## Computed electron affinity and band gap of films with (010) faces

We calculated electron affinity and band gap for 6 films with (010) faces with PW91 in SIESTA, and the results are collected in the table below. Before these calculations, the structures were relaxed with a different method, r2SCAN.

```
crystal	crystal structure	film	electron affinity (eV)	band gap (eV)
Pb5Se2S3(010)	Immm	12.2 Å	3.21	1.29
Cu2SnS3(010)	Cc	11.6 Å	4.57	0.27
AlGaIn2Sb4(010)	Cm	6.8 Å	4.37	0.23
ScIn2Cu3O6(010)	C2/m	4.9 Å	3.79	0.85
AlGaS3(010)	Cc	6.4 Å	3.70	2.16
SrCaZn4P4(010)	C2/m	4.0 Å	2.22	1.86
```

Sorting by electron affinity mostly sorts by band gap in reverse: crystals with a larger electron affinity generally show a smaller band gap. The trend breaks for Cu2SnS3(010) and AlGaIn2Sb4(010). With 4.57 eV against 4.37 eV, the electron affinity of Cu2SnS3(010) is larger, while its band gap of 0.27 eV is larger than the 0.23 eV of AlGaIn2Sb4(010). AlGaS3(010) comes out on top for band gap with 2.16 eV, while AlGaIn2Sb4(010) sits at the bottom with 0.23 eV.